**Work function and density of states near the Fermi level computed for films with (110) faces**

This table holds work function and density of states near the Fermi level for 11 films with (110) faces, each obtained from PBE calculations run in SIESTA. The calculations used structures previously relaxed with LDA.

| crystal | crystal structure | film | work function (eV) | DOS within 0.2 eV of the Fermi level (states/eV per atom) |
|---|---|---|---|---|
| NiPtSi2(110) | P4mm | 4.6 Å | 4.85 | 0.2 |
| AlAu2(110) | I4/mmm | 9.4 Å | 4.66 | 0.2 |
| HgPd(110) | – | 11 Å, Hg at the surface | 3.85 | 0.4 |
| Fe3NiB2(110) | Fmm2 | 3.5 Å | 4.23 | 0.7 |
| MnCo2Si(110) | Heusler | 5.8 Å | 4.57 | 0.8 |
| Mo(110) | bcc | 11.0 Å | 4.20 | 0.8 |
| TiNiCu(110) | I4mm | 4.3 Å | 4.12 | 0.9 |
| FeCoNiPt(110) | P4mm | 5.5 Å | 4.70 | 1.1 |
| Fe2CoNi(110) | P4/mmm | 5.1 Å | 4.40 | 1.1 |
| Ru(110) | fcc | 13.2 Å | 4.09 | 1.1 |
| MnIr(110) | P4/mmm | 3.7 Å | 4.66 | 1.5 |

No clear relation between work function and density of states near the Fermi level appears in this table.